Table of refractive index, density, minimum direct gap and maximum zone-centre phonon frequency without LO shift for crystals that contain chlorine

Values of refractive index, density, minimum direct gap and maximum zone-centre phonon frequency without LO shift for 17 crystals that contain chlorine. They were calculated in the unnamed code with PBE+D3(BJ).

```
crystal,long-wavelength refractive index,density (g/cm³),minimum direct gap (eV),"max. phonon at Γ, no LO shift (cm⁻¹)"
MgCl2 (R-3m),1.7,2.37,5.56,345.4
AlCl3 (C2/m),1.8,2.46,5.21,441.6
MgZnCl4 (C2/m),1.8,2.94,4.54,324.7
ZnCl2 (R-3m),1.9,3.53,4.30,252.1
HfCl4 (C2/c),1.8,3.87,3.89,376.3
CaCdCl4 (P2/m),1.8,3.10,3.80,261.7
CdCl2 (R-3m),1.9,4.03,3.67,222.3
CdCl2 (CdI2 type),1.9,4.05,3.66,222.1
ZrCl4 (C2/c),1.8,2.80,3.50,389.8
Sc2Br3Cl3 (R3),2.0,3.24,3.26,325.2
CdCl2 (P-4m2),1.8,3.55,2.98,234.7
TiCl4 (C2/c),2.0,2.52,2.46,441.7
CdCl2 (fluorite),2.1,4.41,2.46,198.8
PCl5 (P2_1/c),1.6,1.98,2.40,564.6
SnCl4 (C2/c),1.9,3.14,2.20,354.2
NbCl5 (P2_1/c),1.8,2.52,2.15,435.6
Au2BrCl (I4_1md),2.4,8.03,1.60,298.7
```

A higher density mostly goes with a lower maximum zone-centre phonon frequency without LO shift in this table. HfCl4 goes against this: its density is higher than that of CaCdCl4 (3.87 g/cm³ against 3.10 g/cm³), yet its maximum zone-centre phonon frequency without LO shift is higher (376.3 cm⁻¹ against 261.7 cm⁻¹).